The following 11 crystals of space group Ima2 were calculated with PBEsol in GPAW 26.7.0, and the table gives their volume per atom, formation energy and minimum direct gap. The mean atomic mass requires no calculation beyond the formula of each crystal.

| crystal | volume per atom (Å³) | formation energy (eV/atom) | minimum direct gap (eV) | mean atomic mass (u) |
|---|---|---|---|---|
| CO2 | 9.190 | -0.97 | 7.160 | 14.7 |
| SiO2 | 18.113 | -2.76 | 5.977 | 20.0 |
| KHClF | 19.064 | -1.83 | 5.183 | 23.6 |
| CsHClF | 24.126 | -1.86 | 5.166 | 47.1 |
| RbHClF | 21.263 | -1.84 | 5.068 | 35.2 |
| TlHClF | 20.257 | -1.28 | 2.643 | 65.0 |
| GeSnN2 | 13.816 | -0.01 | 1.437 | 54.8 |
| Na3AlSeC | 19.948 | -0.15 | 0.938 | 31.2 |
| Na3AlSiSe | 24.516 | -0.39 | 0.925 | 33.8 |
| Na3AlGeSe | 24.747 | -0.45 | 0.689 | 41.3 |
| PtSnSeS3 | 22.619 | -0.43 | 0.576 | 81.5 |

There is a tendency for the minimum direct gap to be smaller in crystals whose volume per atom is larger, with some exceptions. CsHClF and Na3AlSeC do not follow this tendency. CsHClF has the larger volume per atom (24.126 Å³ against 19.948 Å³), but its minimum direct gap (5.166 eV) is larger than that of Na3AlSeC (0.938 eV).

The same inconsistency appears for KHClF relative to GeSnN2. KHClF has the larger volume per atom (19.064 Å³ vs. 13.816 Å³), whereas its minimum direct gap is larger (5.183 eV vs. 1.437 eV). CsHClF and Na3AlSiSe have nearly the same volume per atom (24.126 Å³ and 24.516 Å³) but clearly different minimum direct gaps (5.166 eV and 0.925 eV).